## Table of maximum atomic spin moment and formation energy for crystals of space group P6/mmm

This table gives the maximum atomic spin moment and formation energy for 7 crystals of space group P6/mmm. The values come from calculations with PBE, done in VASP 6.6.1.

| crystal | max. spin moment of an atom (μB) | formation energy (eV/atom) |
|---|---|---|
| LuAl3Ni2 | 0.00 | −0.654 |
| BaIn9Ni2 | 0.00 | −0.197 |
| Y2NiSi3 | 0.00 | −0.864 |
| YFe3NiC | 1.62 | −0.135 |
| CaNi5 | 0.50 | −0.111 |
| Y3Co13B2 | 1.55 | −0.234 |
| SrAl9Fe2 | 0.00 | −0.308 |

Crystals with a larger maximum atomic spin moment mostly have a higher formation energy as well. There are exceptions. YFe3NiC does not fit the pattern when set beside CaNi5. Its maximum atomic spin moment is larger (1.62 μB against 0.50 μB). Its formation energy is lower (−0.135 eV/atom against −0.111 eV/atom). The formation energy is highest for CaNi5, with −0.111 eV/atom. It is lowest for Y2NiSi3, with −0.864 eV/atom.